Calculated values of band gap, formation energy and lattice parameter b are given for 9 crystals of space group Pmmn that contain boron. All calculations were carried out in VASP at the PBE level.

| crystal | band gap (eV) | formation energy (eV/atom) | b (Å) |
|---|---|---|---|
| ScBO3 | 3.32 | -2.948 | 5.143 |
| RbNa2BO3 | 2.93 | -1.966 | 6.197 |
| CsNa2BO3 | 3.26 | -1.950 | 6.324 |
| InBO3 | 1.78 | -1.892 | 5.211 |
| ScBN2 | 0.00 | -0.825 | 4.801 |
| RuB2 | 0.00 | -0.288 | 4.653 |
| OsB2 | 0.00 | -0.205 | 4.702 |
| InBN2 | 0.50 | 0.037 | 5.983 |
| BSbN2 | 0.00 | 0.254 | 4.689 |

Crystals with a larger band gap tend to have a lower formation energy. An exception to this tendency is InBN2: its band gap is larger than that of ScBN2 (0.50 eV against 0.00 eV), yet its formation energy is higher (0.037 eV/atom against -0.825 eV/atom). The average band gap differs between the 4 crystals that contain oxygen (2.82 eV) and the rest of the table (0.10 eV).

Band gaps obtained with PBE are, as a rule, smaller than measured band gaps.